## Longitudinal speed of sound, formation energy and volume per atom for a set of crystals of space group Cmmm

Values: longitudinal speed of sound, formation energy and volume per atom of 14 crystals of space group Cmmm, obtained from MACE-MPA-0 calculations run in MACE.

| crystal | longitudinal speed of sound (km/s) | formation energy (eV/atom) | volume per atom (Å³) |
|---|---|---|---|
| CoCu2Ag | 4.636 | 0.263 | 13.4 |
| CoNi2Pd | 5.736 | 0.071 | 12.2 |
| Ba3Ni | 2.200 | 0.057 | 50.1 |
| AlW7 | 5.232 | 0.001 | 15.8 |
| Ni2PdPt | 4.861 | -0.046 | 13.3 |
| Sn8Pb2Te8SeS | 3.144 | -0.346 | 31.9 |
| TaW3Si8 | 7.305 | -0.372 | 13.7 |
| SrPd3Pt2 | 3.979 | -0.469 | 19.1 |
| SrCaFe4As4 | 4.598 | -0.522 | 17.4 |
| TiNbS4 | 5.902 | -1.029 | 20.1 |
| GeTeO4 | 6.392 | -1.298 | 12.3 |
| HfGeO4 | 6.545 | -2.676 | 11.2 |
| HfSnO4 | 6.279 | -2.749 | 12.7 |
| HfSiO4 | 7.408 | -3.098 | 10.2 |

The longitudinal speed of sound ranges from 2.200 km/s for Ba3Ni to 7.408 km/s for HfSiO4. In most pairs of crystals, the one with the higher longitudinal speed of sound has the smaller volume per atom. TaW3Si8 goes against this: its longitudinal speed of sound is higher than that of CoNi2Pd (7.305 km/s against 5.736 km/s), yet its volume per atom is larger (13.7 Å³ against 12.2 Å³).